Below are 8 boron-doped crystals with their substitution energy, change in volume per atom and distance to the site's neighbours. We computed them with PET-MAD-S 1.6, using UPET.

```
crystal,crystal structure,defect,substitution energy (eV),change in volume (%),mean distance to neighbours (Å)
SiSn,zinc blende,"B-doped, cell of 32 atoms",0.6,-4.98,2.0901
Si3Ge6Sn,Cm,"B-doped, cell of 30 atoms",0.6,-3.14,2.1137
SiGe,R3m,"B-doped, cell of 32 atoms",0.6,-2.73,2.1185
Si3Ge,P-6m2,"B-doped, cell of 32 atoms",0.8,-2.54,2.1173
Si9C,R3m,"B-doped, cell of 40 atoms",-1.1,0.65,1.9926
Hf3TiC4,Pm-3m,"B-doped, cell of 32 atoms",1.3,0.67,2.3354
NbN,NiAs type,"B-doped, cell of 36 atoms",1.5,0.81,2.2140
Ti4AlInC2,P-6m2,"B-doped, cell of 32 atoms",1.6,0.81,2.1650
```

Crystals with a larger change in volume per atom mostly have a higher substitution energy as well. Not all crystals follow this. B-doped Si9C has a larger change in volume per atom than B-doped SiSn, 0.65 % against -4.98 %. Its substitution energy, -1.1 eV, is still lower than the 0.6 eV of B-doped SiSn. Crystals that contain silicon (5 of them) average -2.55 % in change in volume per atom, the rest 0.76 %. Defect energies are for neutral defects, with atoms exchanged with the pure elements.